For 6 films with (001) faces, the table gives the density of states near the Fermi level and mean nearest-neighbour distance, as calculated with PW91 in SIESTA.

| crystal | crystal structure | film | DOS within 0.2 eV of the Fermi level (states/eV per atom) | mean nearest-neighbour distance (Å) |
|---|---|---|---|---|
| WMo2(001) | Fmmm | 6.7 Å | 0.99 | 2.69 |
| TiW4(001) | C2/m | 8.2 Å | 0.97 | 2.61 |
| ZrNi(001) | Cmcm | 4.1 Å | 1.06 | 2.49 |
| PtSi(001) | Pnma | 9.0 Å | 0.41 | 2.43 |
| TiGaN2(001) | – | 8 Å, Ti at the surface | 0.41 | 2.11 |
| OsO2(001) | rutile | 11.2 Å | 0.41 | 1.93 |

The density of states near the Fermi level tends to be higher where the mean nearest-neighbour distance is larger. Counterexample: WMo2(001) and ZrNi(001). Mean nearest-neighbour distance: 2.69 Å and 2.49 Å. Density of states near the Fermi level: 0.99 states/eV per atom and 1.06 states/eV per atom. So WMo2(001) has the larger mean nearest-neighbour distance and yet the lower density of states near the Fermi level.